Each row is one of 7 crystals that contain titanium. The columns give the minimum optical phonon frequency, maximum zone-centre phonon frequency without LO shift, density and mean nearest-neighbour distance. These are calculated values, obtained with PBE+D3(BJ) in VASP 6.6.1.

```
crystal    structure  min. optical phonon at Γ (cm⁻¹)  max. phonon at Γ, no LO shift (cm⁻¹)  density (g/cm³)  mean nearest-neighbour distance (Å)
TiBr2F2         Cmmm                             47.1                                420.46             3.32                               2.1335
TiSnN2Cl2       Pmm2                           -151.0                                785.32             4.07                               2.1991
TiS2           P-3m1                            165.2                                383.49             3.46                               2.4082
ZrTi2S6        P-3m1                             34.8                                375.54             3.63                               2.4628
TiSnS4          P3m1                             27.0                                372.41             3.95                               2.4966
TiTeS         P6_3mc                             23.1                                369.81             5.16                               2.5357
TiPbI6            R3                             27.9                                184.48             5.51                               2.8120
```

Crystals with a higher maximum zone-centre phonon frequency without LO shift mostly have a smaller mean nearest-neighbour distance. There are exceptions. Compare TiSnN2Cl2 and TiBr2F2. TiSnN2Cl2 has the higher maximum zone-centre phonon frequency without LO shift, 785.32 cm⁻¹ against 420.46 cm⁻¹. But its mean nearest-neighbour distance is larger, 2.1991 Å against 2.1335 Å. The mean nearest-neighbour distance is largest for TiPbI6 and smallest for TiBr2F2. The values are 2.8120 Å and 2.1335 Å. Negative entries in the phonon table mark imaginary frequencies. A structure with an imaginary frequency is not stable in the form given here.